## Outward shift of the neighbours and defect formation energy of point defects in crystals that contain selenium

Below are the outward shift of the neighbours and defect formation energy of 12 point defects in crystals that contain selenium. None of these numbers are measured. They come from PBE calculations done in GPAW.

| crystal | crystal structure | defect | mean outward shift of neighbours (Å) | defect formation energy (eV) |
|---|---|---|---|---|
| Cd3SeS2 | P3m1 | Se vacancy (site 1 of 2), cell of 35 atoms | -0.28 | 2.557 |
| SnSe2 | – | Sn vacancy, sheet, cell of 35 atoms | -0.26 | 2.105 |
| As4Se3S3 | – | S vacancy (site 2 of 3), sheet, cell of 29 atoms | -0.09 | 1.020 |
| Zn2SeS | C222 | Zn vacancy, +0.75% biaxial strain in the (110) plane, cell of 31 atoms | -0.06 | 3.543 |
| CsAuSe | Cmcm | Cs vacancy, cell of 23 atoms | -0.05 | 2.525 |
| NaCuSe | Cmme | Na vacancy, +0.8% biaxial strain in the (110) plane, cell of 23 atoms | -0.03 | 1.291 |
| Hf3Se2S4 | – | S-on-Se antisite (site 1 of 2), sheet, cell of 27 atoms | -0.01 | -0.364 |
| Ge2Sn2Se3S | R3m | S-on-Sn antisite (next to 3 Se), cell of 32 atoms | 0.05 | 1.848 |
| SnPbTeSe | R3m | Pb vacancy, cell of 27 atoms | 0.11 | 1.423 |
| Cd2TeSe | P-4m2 | Te-on-Se antisite, cell of 32 atoms | 0.13 | 0.317 |
| Bi2SeO2 | I4/mmm | Bi vacancy, cell of 24 atoms | 0.18 | 3.965 |
| PtTeSe | – | Se-on-Pt antisite (site 3 of 3), sheet, cell of 36 atoms | 0.18 | 1.569 |

For these crystals, knowing the defect formation energy does not help much in guessing the outward shift of the neighbours. The mean outward shift of the neighbours is 0.14 Å for the 3 crystals that contain tellurium and -0.06 Å for all the others. The Se vacancy in Cd3SeS2 and the Cs vacancy in CsAuSe almost match in defect formation energy (2.557 eV, 2.525 eV), and still the outward shift of the neighbours separates them clearly (-0.28 Å, -0.05 Å). The defects are neutral, and their energies are for atoms exchanged with the pure elements.